**Fermi velocity and density of states near the Fermi level of crystals that contain tungsten**

We calculated the Fermi velocity and density of states near the Fermi level of 8 crystals that contain tungsten with WC. The calculations were run in FLEUR MaX-R8.1. The results are in the table. The structures used here come from an earlier relaxation with PBE. The column with the mean atomic mass needs no calculation. The formula is enough to find it.

| crystal | mean Fermi velocity (×10⁵ m/s) | DOS within 0.2 eV of the Fermi level (states/eV per atom) | mean atomic mass (u) |
|---|---|---|---|
| NbWC2 (R-3m) | 6.9 | 0.4 | 75.2 |
| WN (WC type) | 6.9 | 0.5 | 98.9 |
| Al3W (I4/mmm) | 3.7 | 0.7 | 66.2 |
| TaW (CsCl type) | 6.9 | 0.7 | 182.4 |
| TaW (Cmmm) | 6.4 | 0.7 | 182.4 |
| VW (CsCl type) | 5.8 | 0.8 | 117.4 |
| VW (Cmmm) | 4.9 | 0.9 | 117.4 |
| TiW (Imma) | 3.4 | 1.2 | 115.9 |

The Fermi velocity and the density of states near the Fermi level tend to move in opposite directions. A crystal with a higher Fermi velocity usually has a lower density of states near the Fermi level. An exception is VW (CsCl type). Its Fermi velocity is higher than that of Al3W, at 5.8 ×10⁵ m/s against 3.7 ×10⁵ m/s. Its density of states near the Fermi level is higher, though, at 0.8 states/eV per atom against 0.7 states/eV per atom. The density of states near the Fermi level is highest for TiW, at 1.2 states/eV per atom. It is lowest for NbWC2, at 0.4 states/eV per atom.